Films with (010) faces that contain oxygen: electron affinity, band gap and ionisation energy

Below are the calculated electron affinity, band gap and ionisation energy of 8 films with (010) faces that contain oxygen. The calculations used PBEsol as implemented in GPAW 26.7.0. All crystals were first relaxed with PBE, and the calculations were then performed on the relaxed structures.

```
crystal      crystal structure    film  electron affinity (eV)  band gap (eV)  ionisation energy (eV)
NaCuO2(010)               C2/m   8.3 Å                    3.66            0.5                   4.173
Ta2O5(010)                Pmmn  13.1 Å                    4.86            0.8                   5.673
GeSnO4(010)           P2_12_12  10.2 Å                    6.18            1.3                   7.484
GeO2(010)                 Pbcn   5.4 Å                    6.24            1.5                   7.751
Ge2N2O(010)             Cmc2_1   8.8 Å                    4.90            1.6                   6.504
HfO2(010)               P2_1/c  10.4 Å                    1.81            2.0                   3.797
HfTiO4(010)             P2_1/m   7.3 Å                    3.98            3.4                   7.409
ZrHfO4(010)               Pmmn   7.2 Å                    2.49            3.5                   6.003
```

Crystals with a higher ionisation energy tend to have a larger electron affinity as well, though not in every case. The comparison of HfTiO4(010) with Ta2O5(010) runs against the tendency: the ionisation energy of HfTiO4(010) is higher (7.409 eV against 5.673 eV), whereas its electron affinity is smaller (3.98 eV against 4.86 eV). Of all the entries, GeO2(010) reaches the highest ionisation energy and HfO2(010) the lowest, with 7.751 eV and 3.797 eV respectively.